# Data set on films that contain lead: band gap, mean nearest-neighbour distance and ionisation energy

In the table, 11 films that contain lead are listed together with their band gap, mean nearest-neighbour distance and ionisation energy, obtained from PBEsol calculations performed in Quantum ESPRESSO.

```
crystal             crystal structure    film  band gap (eV)  mean nearest-neighbour distance (Å)  ionisation energy (eV)
PbSe(001)                   rock salt  18.5 Å          0.672                               2.9093                    4.47
Pb6Te3Se2S(010)                  C2/m  13.2 Å          0.689                               2.9020                    4.71
Pb2TeS(010)                      C2/m  11.0 Å          0.160                               2.8914                    4.50
SnPb4Te3S2(11-20)                R-3m   8.8 Å          0.887                               2.8587                    4.66
Cd2Pb3Te4Se(11-20)               R-3m   8.8 Å          0.661                               2.8516                    4.79
Pb4TeSeS2(100)                   C2/m  14.0 Å          1.079                               2.8268                    5.36
CaPbS2(11-20)                    R-3m   6.1 Å          0.336                               2.7880                    3.91
CdPb3S4(11-20)                   R-3m   8.2 Å          1.454                               2.6471                    4.85
PbF2(010)                        Pnma   7.7 Å          4.349                               2.3484                    6.64
MgPbSeC(11-20)                    R3m   3.9 Å          0.587                               2.2222                    5.16
MoPbO4(001)                    I4_1/a   6.0 Å          3.010                               1.8891                    7.09
```

The band gaps range from 0.160 eV for Pb2TeS(010) to 4.349 eV for PbF2(010). In general, the band gap is larger where the ionisation energy is higher. This does not hold for MgPbSeC(11-20) compared with SnPb4Te3S2(11-20). With a higher ionisation energy, 5.16 eV versus 4.66 eV, MgPbSeC(11-20) nonetheless has a smaller band gap, 0.587 eV versus 0.887 eV.